I calculated the substitution energy and distance to the site's neighbours for 17 point defects in crystals that contain selenium with rev-vdW-DF2, using VASP, and list the results below.

| crystal | crystal structure | defect | substitution energy (eV) | mean distance to neighbours (Å) |
|---|---|---|---|---|
| MoSe2 | P6_3/mmc | Sb-doped, cell of 24 atoms | 4.60 | 2.693 |
| ZrSnSe2S2 | P3m1 | Sb-doped, cell of 24 atoms | 2.84 | 2.945 |
| Hf2SeS3 | P3m1 | As-doped, cell of 24 atoms | 2.78 | 2.691 |
| Sc2Pb2Se5 | P-3m1 | P-doped, cell of 36 atoms | 2.40 | 2.566 |
| TaMoSeS3 | P3m1 | P-doped, cell of 24 atoms | 2.15 | 2.442 |
| WMoTe2Se2 | P3m1 | Bi-doped, cell of 24 atoms | 1.94 | 2.853 |
| BiSeI | Pnma | S-doped, cell of 24 atoms | 1.85 | 2.768 |
| MoTeSe | P-3m1 | Sb-doped, cell of 24 atoms | 1.62 | 2.736 |
| WMoSe2S2 | P-6m2 | As-doped, cell of 24 atoms | 1.58 | 2.567 |
| Ga2TeSe | P6_3mc | Bi-doped, +0.8% biaxial strain in the (0001) plane, cell of 32 atoms | 1.30 | 2.716 |
| Mg2Al2Se5 | P-3m1 | Zn-doped, cell of 36 atoms | 1.13 | 2.474 |
| WMoSeS3 | R3m | Br-doped, −1.5% biaxial strain in the (0001) plane, cell of 24 atoms | 1.12 | 2.652 |
| W2Te3Se | P3m1 | I-doped, cell of 24 atoms | 0.98 | 2.800 |
| W4TeSe6S | P3m1 | Br-doped, cell of 48 atoms | 0.01 | 2.649 |
| TiPtSe2S2 | P-3m1 | Ga-doped, cell of 24 atoms | -0.17 | 2.457 |
| Mo2Te3Se | P3m1 | Cl-doped, cell of 24 atoms | -0.32 | 2.480 |
| NbWTe2Se2 | P-6m2 | Ta-doped, cell of 24 atoms | -0.65 | 2.793 |

The substitution energy is highest for Sb-doped MoSe2 and lowest for Ta-doped NbWTe2Se2. In this set, knowing the substitution energy of a crystal tells little about its distance to the site's neighbours.